**Crystals that contain indium, band gap and effective hole mass from calculation**

Listed are 21 crystals that contain indium with their band gap and effective hole mass, as calculated with LAK in VASP. All structures are those obtained by prior relaxation with PBE. The mean atomic mass follows directly from the composition and is not a result of the calculations.

```
crystal,structure,band gap (eV),hole mass (mₑ),mean atomic mass (u)
ScInO3,R3c,3.482,1.998,41.6
Al2GaInO6,Cm,3.358,2.901,33.5
ScAl2InN4,I-4,3.220,1.626,33.7
YAl2InO6,R32,3.125,0.843,35.4
AlInO3,R-3c,2.851,1.984,38.0
Sc2Al3InN6,C2/m,2.848,0.494,30.8
Sc4InN5,R3m,2.439,0.703,36.5
ScAlInN3,Cm,2.412,0.769,38.1
ScAl2GaIn2N6,Cm,2.228,0.768,40.2
In2Tl2IBr2Cl,P4mm,2.083,0.481,120.1
AlGaInP3,P3m1,1.843,0.312,50.7
YInN2,I4_1/amd,1.817,0.658,57.9
AlIn5P6,P-4m2,1.733,0.252,65.6
Sc2Ga2InN5,R-3m,1.677,0.760,41.4
Al5GaIn2N8,P3m1,1.554,0.851,34.1
Y2AlGa3In2N8,Pm,1.546,0.880,47.2
InAgPCl,P3m1,1.524,0.297,72.3
Y2Sc2InN5,R3m,1.207,0.461,45.3
In3AsP2,I-4m2,1.036,0.168,80.2
VInO4,Cmmm,0.955,1.964,38.3
Ga4InAs5,R3m,0.551,0.138,76.8
```

Al2GaInO6 has the largest effective hole mass in the table, at 2.901 mₑ, and Ga4InAs5 the smallest, at 0.138 mₑ. In most cases the mean atomic mass is lower where the effective hole mass is larger. Although the effective hole mass of ScInO3 is larger than that of Sc2Al3InN6 (1.998 mₑ against 0.494 mₑ), its mean atomic mass is higher (41.6 u against 30.8 u).